The basal-plane lattice thermal conductivity at 300 K and Poisson's ratio of crystals that contain oxygen, calculated

This table holds basal-plane lattice thermal conductivity at 300 K and Poisson's ratio of 6 crystals that contain oxygen, all worked out by calculation in UPET 0.3.1 with PET-OMAD-S.

```
crystal           basal-plane lattice thermal conductivity at 300 K (W/(m K))  Poisson's ratio
BeO (P4_2/mnm)                                                          146.9            0.257
BaWO4 (I4_1/a)                                                            2.2            0.321
BNO4 (I-4)                                                               75.9            0.165
BeO (wurtzite)                                                          347.9            0.222
ZnCO3 (R-3c)                                                              4.6            0.301
InPO4 (I4_1/amd)                                                          6.1            0.317
```

Broadly, as the Poisson's ratio rises here, the basal-plane lattice thermal conductivity at 300 K falls. BeO (P4_2/mnm) goes against this. Its Poisson's ratio is higher than that of BNO4 (0.257 against 0.165), yet its basal-plane lattice thermal conductivity at 300 K is higher (146.9 W/(m K) against 75.9 W/(m K)). The lowest Poisson's ratio is that of BNO4, 0.165. The highest is that of BaWO4, 0.321.